The table below lists the shear modulus and maximum zone-centre phonon frequency without LO shift of 14 crystals that contain copper, calculated with MACE-MPA-0 in MACE.

```
crystal	shear modulus (GPa)	max. phonon at Γ, no LO shift (cm⁻¹)
CuRh (Pmma)	61.54	226.00
Zn2AlCu5 (I4/mmm)	39.69	276.02
ZrNi4Cu (F-43m)	81.94	341.20
GaCuS2 (R-3m)	19.97	432.31
CuRu3 (P-6m2)	123.29	209.71
Ti5Cu3 (P4/mmm)	45.71	277.66
NbFeCo3Cu3 (P-4m2)	67.95	237.69
Cu3Sn (Pmmn)	35.51	194.55
AlCu2Ag (Heusler)	19.12	229.16
AlCuAgPt (Pmmm)	49.24	242.00
FeCo2Ni4Cu (Pmm2)	93.64	259.29
NiCu2Pt (R-3m)	65.37	252.54
InCuPt2 (P4/mmm)	59.01	177.46
CdCuAgSiS4 (I-4)	19.76	459.10
```

In this set of crystals, the shear modulus does not follow the maximum zone-centre phonon frequency without LO shift in any clear way.